The table below lists the density of states near the Fermi level, Fermi velocity and transverse speed of sound of 6 crystals that contain molybdenum, calculated with r2SCAN in the unnamed code.

| crystal | structure | DOS within 0.2 eV of the Fermi level (states/eV per atom) | mean Fermi velocity (×10⁵ m/s) | transverse speed of sound (km/s) |
|---|---|---|---|---|
| NbMo | CsCl type | 0.552 | 8.8 | 2.89 |
| WMo | CsCl type | 0.468 | 6.6 | 3.14 |
| WMoN2 | P-6m2 | 0.516 | 6.4 | 3.64 |
| TaMoN2 | P-6m2 | 0.461 | 4.7 | 4.04 |
| NbMoN2 | P-6m2 | 0.454 | 4.8 | 4.77 |
| VMoN2 | P-6m2 | 0.471 | 4.3 | 5.50 |

In general, a higher Fermi velocity goes with a lower transverse speed of sound in this table, though not in every case. For NbMoN2 and TaMoN2, the tendency is reversed. Although NbMoN2 has the higher Fermi velocity (4.8 ×10⁵ m/s against 4.7 ×10⁵ m/s), its transverse speed of sound of 4.77 km/s is higher than that of TaMoN2, 4.04 km/s. Of all entries, VMoN2 has the highest transverse speed of sound (5.50 km/s) and NbMo the lowest (2.89 km/s).